The table below lists the density and volume per atom of 9 elemental crystals, all calculated with LDA in ABINIT 10.8.3.

```
crystal,density (g/cm³),volume per atom (Å³)
Pd (hcp),12.4,14.2
As (Cmce),5.9,21.0
Ga (I4/mmm),6.8,17.1
Os (hcp),23.1,13.7
Ga (Cmcm),6.7,17.3
Ag (hcp),11.1,16.1
Cu (Cmcm),9.2,11.4
Ge (P6_3/mmc),5.4,22.2
Sb (Pmma),7.2,28.1
```

At the top of the range, the density of Os is highest, at 23.1 g/cm³. At the bottom sits Ge, with 5.4 g/cm³. On the whole, the volume per atom and the density run against each other: where the volume per atom is larger, the density tends to be lower.

An exception to this trend shows up with Pd and Cu. Although Pd has the larger volume per atom of the two (14.2 Å³ against 11.4 Å³), its density is higher, at 12.4 g/cm³ against 9.2 g/cm³. The mean atomic mass of Pd is 106.4 u, compared with 63.5 u for Cu. That heavier average is why Pd ends up denser, despite its larger volume per atom.